Mean nearest-neighbour distance, formation energy and density across crystals that contain niobium

The table lists mean nearest-neighbour distance, formation energy and density for 13 crystals that contain niobium. All values were calculated with MS2 in VASP 6.6.1.

| crystal | structure | mean nearest-neighbour distance (Å) | formation energy (eV/atom) | density (g/cm³) |
|---|---|---|---|---|
| NbRe | Cmmm | 2.7472 | −0.125 | 14.45 |
| TaNb | Cmmm | 2.8498 | 0.004 | 12.74 |
| TaNbN2 | P-6m2 | 2.2194 | −1.241 | 11.68 |
| TiTaNbCo9 | P4mm | 2.5139 | −0.244 | 10.32 |
| NbMo | Cmmm | 2.7751 | −0.067 | 9.41 |
| Nb6CoCu | Pm-3 | 2.5985 | 0.039 | 8.60 |
| TaNbAg2O6 | R-3 | 2.0734 | −1.942 | 7.97 |
| NbMoSi | P-62m | 2.5606 | −0.490 | 7.82 |
| TaNbIn2O8 | P2 | 1.9574 | −2.462 | 7.22 |
| TiNb3H8 | Pm-3m | 1.9282 | −0.350 | 6.10 |
| Ti2NbMoSi4 | Pmm2 | 2.6132 | −0.316 | 5.53 |
| KLiNb2O6 | R32 | 2.0708 | −2.626 | 4.55 |
| KNbO3 | Amm2 | 2.1020 | −2.553 | 4.51 |

Compare formation energy and density. In most cases, the crystal with the higher formation energy also has the higher density. The tendency does not hold for Ti2NbMoSi4 and TaNbAg2O6. The formation energy is −0.316 eV/atom for Ti2NbMoSi4 and −1.942 eV/atom for TaNbAg2O6. The density is 5.53 g/cm³ for Ti2NbMoSi4 and 7.97 g/cm³ for TaNbAg2O6, so lower for Ti2NbMoSi4.

The mean density is 6.06 g/cm³ for the 4 crystals that contain oxygen, and 9.63 g/cm³ for the others. The density ranges from 4.51 g/cm³ for KNbO3 to 14.45 g/cm³ for NbRe.